### Point defects in crystals that contain copper: change in volume per atom and substitution energy

This section reports calculated change in volume per atom and substitution energy for 6 point defects in crystals that contain copper. All values come from SOGGA calculations carried out in VASP 6.6.1.

```
crystal     crystal structure                      defect  change in volume (%)  substitution energy (eV)
InCuSe2                 I-42d  Be-doped, cell of 32 atoms                -0.349                       0.1
Cu2GeO4              I4_1/amd  Ga-doped, cell of 28 atoms                -0.199                       0.4
CaCuO2                 P4/mmm  Ag-doped, cell of 32 atoms                 0.072                       6.6
Cu2ZnSnSe4                I-4  Lu-doped, cell of 32 atoms                 0.276                      -2.1
In2CuAsSe2              I-4m2  Br-doped, cell of 30 atoms                 1.965                       0.6
CuScO2               P6_3/mmc   Y-doped, cell of 32 atoms                 2.428                       0.3
```

The change in volume per atom and the substitution energy do not appear to be related in any consistent way here. At 6.6 eV, the substitution energy of Ag-doped CaCuO2 exceeds that of every other entry, and at -2.1 eV, the substitution energy of Lu-doped Cu2ZnSnSe4 is below all the rest. A mean substitution energy of -0.5 eV is found for the 3 crystals that contain selenium, and one of 2.4 eV for those that do not.